### The shear modulus, mean nearest-neighbour distance and maximum zone-centre phonon frequency without LO shift of crystals of space group P2/m

For 10 crystals of space group P2/m, the table gives the shear modulus, mean nearest-neighbour distance and maximum zone-centre phonon frequency without LO shift as calculated with MEAM. The calculations were run in LAMMPS 22 Jul 2025.

```
crystal,shear modulus (GPa),mean nearest-neighbour distance (Å),"max. phonon at Γ, no LO shift (cm⁻¹)"
Al7Co2Ni5,87,2.46,428.0
Al7Co,38,2.70,381.5
Mn3Co2Ni7,74,2.50,306.7
Fe7Co6Ni,76,2.47,299.7
Fe7Co,82,2.46,296.4
Ni5Pt,82,2.51,288.9
MnFe2Ni3,39,2.49,274.2
MnFe7,83,2.48,273.0
MnFe3,80,2.48,271.9
Cu5Pt,48,2.56,216.1
```

Knowing the maximum zone-centre phonon frequency without LO shift of a crystal in this set says little about its mean nearest-neighbour distance. The 5 crystals that contain cobalt have a mean maximum zone-centre phonon frequency without LO shift of 342.5 cm⁻¹, against 264.8 cm⁻¹ for the rest.